### Calculated values of mean nearest-neighbour distance and density of states near the Fermi level for crystals of two elements

We calculate the mean nearest-neighbour distance and density of states near the Fermi level of 11 crystals of two elements with WC in SIESTA 5.4.2, and the table below gives the results.

| crystal | structure | mean nearest-neighbour distance (Å) | DOS within 0.2 eV of the Fermi level (states/eV per atom) |
|---|---|---|---|
| ZrTi5 | P-6m2 | 2.8425 | 1.016 |
| TaV2 | cubic Laves | 2.6446 | 1.314 |
| VAl3 | I4/mmm | 2.6516 | 0.207 |
| Ni3Ru | Cu3Au type | 2.5111 | 1.779 |
| GaBi | zinc blende | 2.7619 | 0.104 |
| W2Mo5 | C2/m | 2.7222 | 0.572 |
| AgPd3 | I4/mmm | 2.7583 | 1.400 |
| Cu3Te2 | P4mm | 2.5953 | 0.397 |
| PdSi | Pnma | 2.4450 | 0.249 |
| VO2 | rutile | 1.9104 | 0.475 |
| RbO | zinc blende | 2.6866 | 4.443 |

The mean nearest-neighbour distance is largest for ZrTi5, at 2.8425 Å, and smallest for VO2, at 1.9104 Å. In this table, mean nearest-neighbour distance and density of states near the Fermi level show no clear relation.